For 6 crystals of space group Pmma I calculated the Young's modulus, Poisson's ratio and lattice parameter b with r2SCAN, using VASP 6.6.1. The results are in the table below.

```
crystal  Young's modulus (GPa)  Poisson's ratio  b (Å)
MgCd                        64           0.2936   3.23
GeSn                        83           0.2436   4.34
SiGe                       152           0.2062   3.93
TaPt                       275           0.3271   2.79
NbPt                       291           0.3043   2.78
PtW                        409           0.2885   2.74
```

Of all entries, PtW has the highest Young's modulus, at 409 GPa, and MgCd has the lowest, at 64 GPa. As a rule, the higher the Young's modulus, the smaller the lattice parameter b, although the trend is not strict. GeSn does not fit the trend. Compared with MgCd, its Young's modulus is higher (83 GPa against 64 GPa), while its lattice parameter b is larger (4.34 Å against 3.23 Å). Of the entries, 3 contain platinum. Their mean Young's modulus is 325 GPa, while the other crystals come to 100 GPa.